## Germanium vacancies in crystals that contain germanium compared by maximum shift of a host atom, defect formation energy and outward shift of the neighbours

Calculated values only: maximum shift of a host atom, defect formation energy and outward shift of the neighbours of 11 germanium vacancies in crystals that contain germanium, obtained with the unnamed plane-wave code at the r2SCAN level.

```
crystal    crystal structure                                                defect  max. shift of a host atom (Å)  defect formation energy (eV)  mean outward shift of neighbours (Å)
Si4Ge5Sn               I-4m2            Ge vacancy (site 1 of 3), cell of 29 atoms                            2.4                          1.50                                  -0.6
SiGeSn2                 P3m1  Ge vacancy (next to 3 Si and 1 Sn), cell of 31 atoms                            2.0                          1.96                                  -0.5
Si3Ge                   P3m1            Ge vacancy (site 4 of 4), cell of 47 atoms                            0.4                          3.91                                  -0.3
Sc5Ta5Ge6                 Pm            Ge vacancy (site 1 of 6), cell of 31 atoms                            0.4                          3.59                                   0.0
Ge                  P6_3/mmc                          Ge vacancy, cell of 47 atoms                            0.4                          2.70                                  -0.3
TiPdGe                 P-62m  Ge vacancy (next to 6 Pd and 3 Ti), cell of 26 atoms                            0.3                          1.41                                  -0.2
TiNbSiGe                  Cm                          Ge vacancy, cell of 31 atoms                            0.3                          2.06                                  -0.1
GeSn2Te4                C2/m                          Ge vacancy, cell of 34 atoms                            0.2                          0.05                                   0.1
SiGe             zinc blende                          Ge vacancy, cell of 31 atoms                            0.2                          4.16                                  -0.2
Ti5Ge3O             P6_3/mcm                          Ge vacancy, cell of 35 atoms                            0.1                          3.39                                   0.0
LaIr3Ge2              P6/mmm                          Ge vacancy, cell of 35 atoms                            0.1                          2.22                                   0.0
```

Between the Ge vacancy in Si4Ge5Sn (-0.6 Å) and the Ge vacancy in GeSn2Te4 (0.1 Å) lies the whole spread of outward shift of the neighbours in this table. Crystals with a larger outward shift of the neighbours mostly have a smaller maximum shift of a host atom, though not in every case. Not every pair fits. The Ge vacancy in Sc5Ta5Ge6 has 0.0 Å for the outward shift of the neighbours and the Ge vacancy in SiGe has -0.2 Å, but the maximum shift of a host atom of the Ge vacancy in Sc5Ta5Ge6 (0.4 Å) is larger than that of the Ge vacancy in SiGe (0.2 Å). Splitting the table, the 5 crystals that contain silicon give a mean outward shift of the neighbours of -0.3 Å, and the remaining ones -0.1 Å. The defects are neutral. Their energies are for atoms exchanged with the pure elements.